**Density and band gap for a set of crystals of four elements**

The density and band gap given below were computed for 13 crystals of four elements at the r2SCAN level, with VASP 6.6.1 used for all runs.

| crystal | structure | density (g/cm³) | band gap (eV) |
|---|---|---|---|
| TaNb5Al4Mo6 | C2 | 8.50 | 0.000 |
| YSc2In2N5 | Cmmm | 6.27 | 1.060 |
| Y3Sc2GaN6 | P3m1 | 5.56 | 0.734 |
| YGa3InN5 | Imm2 | 7.17 | 1.209 |
| Li6BrClO2 | P4/mmm | 2.66 | 5.305 |
| Ta2Mo2CN | P2/m | 12.34 | 0.000 |
| In2CdGeBi4 | I-42m | 7.08 | 0.000 |
| Ga2Au2TeS3 | C2 | 6.68 | 1.150 |
| YSc3AlN5 | Imm2 | 4.62 | 0.662 |
| Zr2SiGeO8 | C2/m | 5.31 | 1.865 |
| La2Pt2SiGe | Imm2 | 9.40 | 0.000 |
| TiNb3CN3 | P4/mmm | 7.46 | 0.000 |
| NaScPBr | R3m | 3.18 | 2.435 |

Where a crystal has a higher density than another, its band gap is in most cases smaller. Exceptions exist, such as YGa3InN5 compared with YSc3AlN5. The density of YGa3InN5 (7.17 g/cm³) is higher than that of YSc3AlN5 (4.62 g/cm³), but its band gap (1.209 eV) is larger than 0.662 eV. Of all entries, Ta2Mo2CN has the highest density, at 12.34 g/cm³, while Li6BrClO2 has the lowest density, at 2.66 g/cm³.